**Computed electron affinity, band gap and ionisation energy for films with (11-20) faces that contain sulfur**

For 13 films with (11-20) faces that contain sulfur, the table gives the electron affinity, band gap and ionisation energy as LDA calculations in CP2K yield them.

```
crystal,crystal structure,film,electron affinity (eV),band gap (eV),ionisation energy (eV)
CdPbSeS(11-20),R3m,4.0 Å,3.653,1.6,5.268
CdZnS2(11-20),P3m1,3.9 Å,3.670,2.7,6.355
MgZnSeS(11-20),P3m1,8.1 Å,3.672,2.5,6.205
Pb3SeS2(11-20),P-3m1,8.4 Å,3.744,1.0,4.768
Al2CS(11-20),R3m,6.9 Å,3.758,1.1,4.816
Zn2SeS(11-20),R3m,5.8 Å,3.806,2.0,5.830
Zn7Al7P5S7N2(11-20),–,"13 Å, N at the surface",3.822,1.6,5.463
Cd2SeS(11-20),P3m1,4.2 Å,3.856,2.3,6.133
Zn3Cd2Se2S3(11-20),R3m,5.9 Å,3.944,2.1,6.048
Zn7Al7As2P5S7(11-20),–,"13 Å, As at the surface",4.133,1.7,5.840
ZnAlPS(11-20),–,"13 Å, P at the surface",4.224,1.7,5.926
AlTlSeS(11-20),R3m,3.7 Å,4.359,1.5,5.897
Hg2TeS(11-20),R3m,8.8 Å,4.562,0.7,5.248
```

Of all entries, CdZnS2(11-20) shows the largest band gap (2.7 eV), while Hg2TeS(11-20) shows the smallest (0.7 eV). A higher ionisation energy usually goes with a larger band gap, although the trend is not strict.

Compare AlTlSeS(11-20) with Zn2SeS(11-20): the ionisation energy of AlTlSeS(11-20), 5.897 eV, exceeds that of Zn2SeS(11-20), 5.830 eV, yet the band gap of AlTlSeS(11-20), 1.5 eV, is smaller than the 2.0 eV of Zn2SeS(11-20). For CdPbSeS(11-20) the ionisation energy is 5.268 eV and for Hg2TeS(11-20) it is 5.248 eV, almost the same, but the band gap reaches 1.6 eV and 0.7 eV respectively. Averaged over the 7 crystals that contain zinc, the band gap comes to 2.0 eV, compared with 1.4 eV for the rest.